**Calculated distance to the site's neighbours and maximum atomic spin moment for point defects in crystals that contain silicon**

Let's look at 13 point defects in crystals that contain silicon. We use VASP with PBEsol to calculate their distance to the site's neighbours and maximum atomic spin moment, and the table sums them up.

| crystal | crystal structure | defect | mean distance to neighbours (Å) | max. spin moment of an atom (μB) |
|---|---|---|---|---|
| Mg2SiSnN4 | I-4 | Al-doped, cell of 32 atoms | 1.883 | 0.1 |
| FeSi | P2_13 | 12.5% P | 2.526 | 0.2 |
| Si3Ge3N8 | R3 | Bi-doped, cell of 28 atoms | 2.192 | 0.2 |
| SiCO4 | I4_1md | 25% Ga | 1.736 | 0.3 |
| CoSi | P2_13 | 12.5% Fe | 2.512 | 0.4 |
| Si | diamond | Co-doped, cell of 32 atoms | 2.219 | 0.5 |
| TiSi2O6 | C222 | Ta-doped, cell of 36 atoms | 1.900 | 0.6 |
| MoSiGe | I4mm | Mn-doped, cell of 27 atoms | 2.618 | 0.6 |
| VPtSi | half-Heusler | 25% Al | 2.534 | 0.8 |
| Co4SiGe | Pmc2_1 | 12.5% Fe | 2.524 | 1.3 |
| CsFe2SiAs | I4mm | K-doped, cell of 25 atoms | 3.567 | 1.4 |
| LaMn2Si2 | I4/mmm | 25% Sb, −1.5% biaxial strain in the (001) plane | 2.515 | 1.9 |
| Sc5Si3 | P6_3/mcm | Mn-doped, cell of 32 atoms | 3.165 | 3.3 |

Mn-doped Sc5Si3 has the largest maximum atomic spin moment in the table, 3.3 μB, and Al-doped Mg2SiSnN4 has the smallest, 0.1 μB. Maximum atomic spin moment and distance to the site's neighbours tend to move together here: a larger maximum atomic spin moment usually comes with a larger distance to the site's neighbours. One exception shows up with Ta-doped TiSi2O6 and FeSi with 12.5% P: Ta-doped TiSi2O6 has the larger maximum atomic spin moment (0.6 μB against 0.2 μB), and still its distance to the site's neighbours is smaller, 1.900 Å against 2.526 Å.